## Table of band gaps for crystals that contain calcium

I ran HSEsol calculations in the unnamed code for 6 crystals that contain calcium. The table gives their band gaps. The structures were not relaxed with the method used here. That step was done with PBE. Mean atomic mass needs no calculation here. The formula alone gives it.

| crystal | band gap (eV) | mean atomic mass (u) |
|---|---|---|
| Ca2TaSbO6 (I4/m) | 2.57 | 47.9 |
| Ca2TaInO6 (P4/mmm) | 2.42 | 47.2 |
| CaTi2PbSO5 (Amm2) | 2.87 | 45.5 |
| Ca2TiPbO6 (P4/mmm) | 1.26 | 43.1 |
| CaClF (P4/nmm) | 7.15 | 31.5 |
| Ca4Sc2Mn2O11 (P4/mmm) | 1.81 | 28.2 |

In this set, the band gap doesn't follow the mean atomic mass in any clear direction. CaClF has the largest band gap in the table, at 7.15 eV. Ca2TiPbO6 has the smallest, at 1.26 eV.